For 6 films with (110) faces that contain arsenic, this entry gives minimum direct gap, surface energy, mean nearest-neighbour distance and ionisation energy as obtained from PBEsol calculations in Quantum ESPRESSO.

```
crystal        crystal structure    film  minimum direct gap (eV)  surface energy (J/m²)  mean nearest-neighbour distance (Å)  ionisation energy (eV)
ScAsO4(110)             I4_1/amd   4.8 Å                     3.26                  0.798                                 1.78                     7.9
Cd2As2O7(110)               C2/m   5.5 Å                     2.20                  0.569                                 1.81                     7.5
Al2AsP(110)               Pmn2_1   3.4 Å                     2.61                  0.663                                 2.32                     5.8
Ga2InAs3(110)             Cmc2_1   8.0 Å                     1.30                  0.524                                 2.45                     5.1
LiAsSe2(110)                C2/m  10.9 Å                     0.49                  0.172                                 2.46                     5.1
InAs(110)            zinc blende   6.4 Å                     0.85                  0.583                                 2.63                     4.9
```

ScAsO4(110) shows the highest ionisation energy in the table (7.9 eV), while InAs(110) shows the lowest (4.9 eV). The ionisation energy and the mean nearest-neighbour distance mostly move in opposite directions in this table.